Table of maximum gap near the Fermi level and maximum shift of a host atom for point defects in crystals that contain germanium

For 9 point defects in crystals that contain germanium, I ran PBE calculations in VASP 6.6.1 and collected the maximum gap near the Fermi level and maximum shift of a host atom in the table below.

| crystal | crystal structure | defect | max. gap near the Fermi level (eV) | max. shift of a host atom (Å) |
|---|---|---|---|---|
| HfSiGe2Sn4O16 | Fmmm | Si-on-Sn antisite (site 2 of 2), cell of 24 atoms | 0.858 | 0.228 |
| Ge3Sn3N8 | Pm | N vacancy (site 5 of 8), cell of 27 atoms | 0.542 | 0.082 |
| GeSn3O8 | Immm | H interstitial, cell of 25 atoms | 0.736 | 0.318 |
| SiGeN2O | Cm | O vacancy (next to 2 Si), cell of 29 atoms | 3.367 | 0.234 |
| Si2GeN4 | P2_1/m | Ge-on-Si antisite (site 2 of 2), cell of 28 atoms | 3.433 | 0.086 |
| Si3GeO8 | Cmmm | O vacancy (site 1 of 3), cell of 23 atoms | 2.863 | 0.442 |
| Ga4GeO8 | C2/m | Ga vacancy (6-fold site), cell of 25 atoms | 1.911 | 0.321 |
| Mg2TiGeO6 | R3 | O vacancy (site 1 of 2), cell of 39 atoms | 2.190 | 0.293 |
| Si3Ge | R3m | Ge vacancy, +1.5% biaxial strain in the (0001) plane, cell of 27 atoms | 0.503 | 0.238 |

I could not find a consistent link between the maximum shift of a host atom and the maximum gap near the Fermi level in these data. Compare the H interstitial in GeSn3O8 and the Ga vacancy in Ga4GeO8: almost equal in maximum shift of a host atom (0.318 Å vs. 0.321 Å), yet the maximum gap near the Fermi level differs clearly (0.736 eV vs. 1.911 eV).